Mean nearest-neighbour distance and surface energy across a set of films with (010) faces that contain fluorine

The table below lists the calculated mean nearest-neighbour distance and surface energy of 14 films with (010) faces that contain fluorine, obtained with PET-MAD-S 1.6 in UPET.

| crystal | crystal structure | film | mean nearest-neighbour distance (Å) | surface energy (J/m²) |
|---|---|---|---|---|
| CuF2(010) | P2_1/c | 7.0 Å | 1.86 | 0.8 |
| NaMoO3F(010) | P2_1/m | 3.7 Å | 1.86 | 0.4 |
| Al4As3F3(010) | Cm | 7.9 Å | 2.03 | 0.6 |
| CaMgF4(010) | Cmmm | 14.3 Å | 2.04 | 0.6 |
| CaZnF4(010) | Cmmm | 7.1 Å | 2.05 | 0.5 |
| TaVF(010) | Cm | 4.6 Å | 2.07 | 1.8 |
| BaMgF4(010) | Cmc2_1 | 7.3 Å | 2.08 | 0.4 |
| CaF2(010) | Pnma | 5.3 Å | 2.21 | 0.8 |
| CaHgF4(010) | Cmmm | 11.1 Å | 2.22 | 0.5 |
| CaPbF4(010) | P2_1/m | 7.5 Å | 2.28 | 0.5 |
| PbF2(010) | Pnma | 7.8 Å | 2.34 | 0.3 |
| BaCa2F6(010) | Immm | 5.8 Å | 2.40 | 0.9 |
| BaF2(010) | Pnma | 6.2 Å | 2.52 | 0.6 |
| Cs4RbF5(010) | C2/m | 8.5 Å | 2.79 | 0.3 |

With a mean nearest-neighbour distance of 2.04 Å for CaMgF4(010) and 2.07 Å for TaVF(010), the two are almost alike in this respect, but their surface energy is quite different: 0.6 J/m² against 1.8 J/m². The surface energy does not follow the mean nearest-neighbour distance in any clear way across this set.